In this exercise we look at 14 point defects in crystals that contain chlorine. For each one, the maximum gap near the Fermi level and maximum atomic spin moment were calculated with r2SCAN, using GPAW.

| crystal | crystal structure | defect | max. gap near the Fermi level (eV) | max. spin moment of an atom (μB) |
|---|---|---|---|---|
| K2BrCl | P4/mmm | Br vacancy, cell of 31 atoms | 3.94 | 0.0 |
| ZnSiCl6 | R-3 | Zn vacancy, cell of 31 atoms | 3.11 | 0.1 |
| YClO | P4/nmm | Ba-doped, cell of 24 atoms | 5.43 | 0.1 |
| LuYCl6 | P-6 | Cl vacancy (next to 8 Cl, 2 Lu and 1 Y), cell of 23 atoms | 3.55 | 0.1 |
| CsClO3 | R3m | Te-doped, cell of 35 atoms | 4.42 | 0.2 |
| NaAgCl2 | P3m1 | 11.1% Cd | 1.58 | 0.3 |
| SrClF | P4/nmm | Te-doped, cell of 24 atoms | 4.39 | 0.3 |
| CdCl2 | – | 25% Sb, sheet | 1.66 | 0.4 |
| CaCl2 | Pnnm | Te-doped, cell of 24 atoms | 2.99 | 0.4 |
| KAuCl4 | P2_1/c | Au vacancy (site 2 of 2), cell of 23 atoms | 1.29 | 0.4 |
| Rb2PtCl4 | P4/mmm | Au-doped, cell of 28 atoms | 0.92 | 0.4 |
| Li6VCl8 | Fm-3m | Li vacancy, cell of 29 atoms | 1.96 | 2.2 |
| KFeCl4 | P2_1/c | O interstitial, cell of 25 atoms | 1.71 | 3.9 |
| MnH4Cl2O2 | C2/m | Se-doped, cell of 36 atoms | 1.54 | 4.4 |

Comparing the columns, crystals with a larger maximum atomic spin moment mostly have a smaller maximum gap near the Fermi level. An exception appears with the O interstitial in KFeCl4 and the Au vacancy in KAuCl4. Although the O interstitial in KFeCl4 has the larger maximum atomic spin moment (3.9 μB against 0.4 μB), its maximum gap near the Fermi level of 1.71 eV is larger than the 1.29 eV of the Au vacancy in KAuCl4. The mean maximum gap near the Fermi level is 3.80 eV for the 3 crystals that contain oxygen and 2.46 eV for those that do not.